This report covers 11 films with (001) faces. For each of them I calculated the minimum direct gap, ionisation energy and electron affinity with PBE in ABINIT 10.8.3, and the table gives the values.

\begin{tabular}{lrrrrr}
\hline
crystal & crystal structure & film & minimum direct gap (eV) & ionisation energy (eV) & electron affinity (eV) \\
\hline
Si(001) & Cmcm & 6.4 Å, H-capped & 0.78 & 4.545 & 3.799 \\
Sc2AlN3(001) & I4/mmm & 6.5 Å & 0.79 & 3.022 & 2.235 \\
Hg(001) & bcc & 5.7 Å & 2.06 & 5.481 & 3.895 \\
AgBr(001) & rock salt & 11.7 Å & 2.11 & 5.545 & 4.605 \\
TlI(001) & rock salt & 10.7 Å & 2.43 & 5.373 & 2.942 \\
RbH(001) & rock salt & 6.0 Å & 3.22 & 3.507 & 0.704 \\
MgO(001) & rock salt & 4.3 Å & 3.33 & 5.295 & 1.964 \\
LiAlO2(001) & P4\_12\_12 & 7.9 Å & 3.75 & 6.275 & 2.525 \\
KI(001) & rock salt & 18.0 Å & 3.89 & 5.727 & 1.835 \\
Cs2CdF4(001) & I4/mmm & 14.9 Å & 4.58 & 5.587 & 1.507 \\
RbF(001) & rock salt & 11.5 Å & 4.82 & 5.656 & 0.839 \\
\hline
\end{tabular}

I see a general tendency for a larger minimum direct gap to go with a higher ionisation energy. The trend does not hold for RbH(001) and Hg(001). Although the minimum direct gap of RbH(001) is larger (3.22 eV compared with 2.06 eV), its ionisation energy of 3.507 eV is lower than the 5.481 eV of Hg(001).